For 7 crystals of space group P3m1, the table gives the density, lattice parameter a, formation energy and band gap as calculated with PBE+D3 in GPAW.

| crystal | density (g/cm³) | a (Å) | formation energy (eV/atom) | band gap (eV) |
|---|---|---|---|---|
| SnC | 6.73 | 3.57 | 0.732 | 0.785 |
| AlInBiAs | 5.84 | 4.37 | -0.052 | 0.000 |
| CdIBr | 5.36 | 4.15 | -0.934 | 2.134 |
| Al2BiAs | 5.09 | 4.25 | -0.130 | 0.000 |
| AlIn2As3 | 4.98 | 4.23 | -0.305 | 0.163 |
| MgZnSbI | 4.12 | 4.68 | -0.306 | 0.000 |
| Al2SbAs | 3.96 | 4.19 | -0.278 | 0.538 |

The data show a broad trend in which the lattice parameter a is smaller where the band gap is larger. Compared with SnC, CdIBr has a larger band gap (2.134 eV against 0.785 eV) but a larger lattice parameter a (4.15 Å against 3.57 Å), contrary to the trend. The lattice parameter a ranges from 3.57 Å for SnC to 4.68 Å for MgZnSbI.